Each row of the table is one of 12 films with (010) faces, with its electron affinity and ionisation energy as obtained from HSE06@PBE calculations in GPAW. Before these calculations, the structures had been relaxed with a different method, PBEsol.

| crystal | crystal structure | film | electron affinity (eV) | ionisation energy (eV) |
|---|---|---|---|---|
| Ga3AsP2(010) | Imm2 | 5.8 Å | 4.76 | 5.50 |
| GeSnO4(010) | Cmmm | 16.4 Å | 6.22 | 8.65 |
| Ga3SbAs2(010) | Cc | 3.6 Å | 3.33 | 5.50 |
| Al2GaIn2As5(010) | Cm | 6.2 Å | 4.54 | 5.49 |
| Al3Ga2As3P2(010) | Cm | 5.9 Å | 4.80 | 5.79 |
| AlGaIn2P4(010) | Cm | 6.0 Å | 4.20 | 5.98 |
| Ga2InP3(010) | Imm2 | 5.9 Å | 4.95 | 5.76 |
| KIO3(010) | P2_1/m | 9.6 Å | 2.67 | 7.30 |
| Si2Ge3Sn(010) | Imm2 | 12.1 Å, H-capped | 3.31 | 4.47 |
| Ga3AlN4(010) | Cm | 4.7 Å | 3.72 | 6.41 |
| BaS2(010) | C2/c | 9.4 Å | 2.17 | 5.03 |
| CaF2(010) | Pnma | 8.9 Å | 0.94 | 9.49 |

In this table, the electron affinity and the ionisation energy show no clear relation to each other. The two ends of the ionisation energy column are CaF2(010), whose value of 9.49 eV is the highest, and Si2Ge3Sn(010), whose value of 4.47 eV is the lowest.